Below you find the minimum direct gap, layer spacing and electron affinity for 6 sheets that contain selenium. The numbers are calculated values. We used r2SCAN+D3(BJ) in the unnamed plane-wave code.

| crystal | form | minimum direct gap (eV) | layer spacing (Å) | electron affinity (eV) |
|---|---|---|---|---|
| WSeS | 4 layers | 1.642 | 6.43 | 3.892 |
| Hf2SeS3 | 3 layers | 1.245 | 6.00 | 5.129 |
| As2Se3 | 3 layers | 1.916 | 5.02 | 3.804 |
| ScSiSe3 | 2 layers | 1.626 | 6.66 | 4.874 |
| BiSbTeSe2 | parallel, Se over Te | 0.926 | 9.91 | 4.699 |
| Al2Se5 | 2 layers | 1.821 | 6.33 | 3.891 |

Of all crystals here, BiSbTeSe2 has the largest layer spacing: 9.91 Å. As2Se3 has the smallest layer spacing: 5.02 Å. Crystals with a larger minimum direct gap tend to have a smaller layer spacing. WSeS and Hf2SeS3 break the pattern. WSeS has the larger minimum direct gap, at 1.642 eV against 1.245 eV. Its layer spacing, 6.43 Å, is larger than the 6.00 Å of Hf2SeS3.